# Band gap, effective electron mass, volume per atom and formation energy of crystals that contain oxygen

This table holds calculated values for 11 crystals that contain oxygen. It gives their band gap, effective electron mass, volume per atom and formation energy. PBEsol in VASP was used.

| crystal | structure | band gap (eV) | electron mass (mₑ) | volume per atom (Å³) | formation energy (eV/atom) |
|---|---|---|---|---|---|
| Hf2N2O | C2/m | 1.921 | 1.346 | 11.593 | -2.340 |
| LuPO4 | P6_222 | 5.328 | 0.518 | 13.624 | -3.040 |
| LaIn4Bi3O12 | Pm | 2.744 | 0.973 | 13.740 | -1.749 |
| Al2MoO6 | P-31m | 1.675 | 1.642 | 9.310 | -2.590 |
| LiAsO3 | R-3 | 3.645 | 0.523 | 9.643 | -1.693 |
| Mg4CdO5 | Immm | 2.259 | 0.313 | 10.196 | -2.416 |
| La2ScInO6 | P4/mmm | 1.841 | 0.704 | 13.553 | -2.870 |
| Zn3AlGaO6 | R3m | 1.281 | 0.222 | 10.866 | -1.894 |
| ScGaCu2O4 | P312 | 1.615 | 0.596 | 11.791 | -1.891 |
| YSc3Si6N8O6 | Cm | 2.453 | 1.008 | 11.086 | -2.106 |
| ZrAl2PbO6 | Imm2 | 2.299 | 1.054 | 10.502 | -2.714 |

The largest value of the effective electron mass is 1.642 mₑ, for Al2MoO6. The smallest is 0.222 mₑ, for Zn3AlGaO6. The effective electron mass and the formation energy show no clear relation in this table. Compare LuPO4 (effective electron mass 0.518 mₑ) with LiAsO3 (effective electron mass 0.523 mₑ). The effective electron mass is nearly the same. The formation energy is not: -3.040 eV/atom against -1.693 eV/atom.

With PBEsol, band gaps usually come out smaller than measured.